This memo covers 17 crystals that contain zinc. Their band gap and mean nearest-neighbour distance come from rev-vdW-DF2 calculations run in VASP 6.6.1 and are given in the table that follows. Note for newcomers: the mean atomic mass column comes from the chemical formula, not from the calculations.

```json
[
  {"crystal": "ZnGa2SnO6 (P-6m2)", "band gap (eV)": 0.000, "mean atomic mass (u)": 42.0, "mean nearest-neighbour distance (Å)": 1.989},
  {"crystal": "ZnCdSnO3 (P4mm)", "band gap (eV)": 0.000, "mean atomic mass (u)": 57.4, "mean nearest-neighbour distance (Å)": 2.135},
  {"crystal": "ZnSnS2 (P4mm)", "band gap (eV)": 0.000, "mean atomic mass (u)": 62.1, "mean nearest-neighbour distance (Å)": 2.510},
  {"crystal": "Cu2ZnSnS4 (P4mm)", "band gap (eV)": 0.000, "mean atomic mass (u)": 54.9, "mean nearest-neighbour distance (Å)": 2.392},
  {"crystal": "MgZn2CdO4 (P4mm)", "band gap (eV)": 0.000, "mean atomic mass (u)": 41.4, "mean nearest-neighbour distance (Å)": 2.063},
  {"crystal": "ZnCdCuO3 (P4mm)", "band gap (eV)": 0.000, "mean atomic mass (u)": 48.2, "mean nearest-neighbour distance (Å)": 2.044},
  {"crystal": "ZnSiP2 (R3m)", "band gap (eV)": 0.000, "mean atomic mass (u)": 38.9, "mean nearest-neighbour distance (Å)": 2.258},
  {"crystal": "ZnSn2O3 (P4/nmm)", "band gap (eV)": 0.000, "mean atomic mass (u)": 58.5, "mean nearest-neighbour distance (Å)": 2.173},
  {"crystal": "Zn2SnTeSe2 (P3m1)", "band gap (eV)": 0.259, "mean atomic mass (u)": 89.2, "mean nearest-neighbour distance (Å)": 2.605},
  {"crystal": "ZnSnTe2 (P-6m2)", "band gap (eV)": 0.333, "mean atomic mass (u)": 109.8, "mean nearest-neighbour distance (Å)": 2.766},
  {"crystal": "Zn5Ge3O8 (Cm)", "band gap (eV)": 0.394, "mean atomic mass (u)": 42.0, "mean nearest-neighbour distance (Å)": 1.988},
  {"crystal": "ZnGe2SnO4 (I4mm)", "band gap (eV)": 0.780, "mean atomic mass (u)": 49.2, "mean nearest-neighbour distance (Å)": 2.071},
  {"crystal": "ZnGe2O3 (P4mm)", "band gap (eV)": 0.874, "mean atomic mass (u)": 43.1, "mean nearest-neighbour distance (Å)": 2.041},
  {"crystal": "ZnGe2Sn3O6 (P4mm)", "band gap (eV)": 1.294, "mean atomic mass (u)": 55.2, "mean nearest-neighbour distance (Å)": 2.132},
  {"crystal": "CaZnSn2O4 (P4mm)", "band gap (eV)": 1.467, "mean atomic mass (u)": 50.9, "mean nearest-neighbour distance (Å)": 2.156},
  {"crystal": "Zn3H4O5 (P-3m1)", "band gap (eV)": 1.752, "mean atomic mass (u)": 23.3, "mean nearest-neighbour distance (Å)": 1.361},
  {"crystal": "Zn3CdCl8 (R-3m)", "band gap (eV)": 3.751, "mean atomic mass (u)": 49.3, "mean nearest-neighbour distance (Å)": 2.496}
]
```

Of the crystals listed, ZnSnTe2 has the largest mean nearest-neighbour distance (2.766 Å) and Zn3H4O5 has the smallest mean nearest-neighbour distance (1.361 Å). The table shows a positive tendency between mean atomic mass and mean nearest-neighbour distance. A higher mean atomic mass mostly comes with a larger mean nearest-neighbour distance. A counterexample: ZnCdCuO3 (mean atomic mass 48.2 u, mean nearest-neighbour distance 2.044 Å) and ZnSiP2 (mean atomic mass 38.9 u, mean nearest-neighbour distance 2.258 Å). The mean atomic mass of ZnCdCuO3 is higher, yet its mean nearest-neighbour distance is smaller.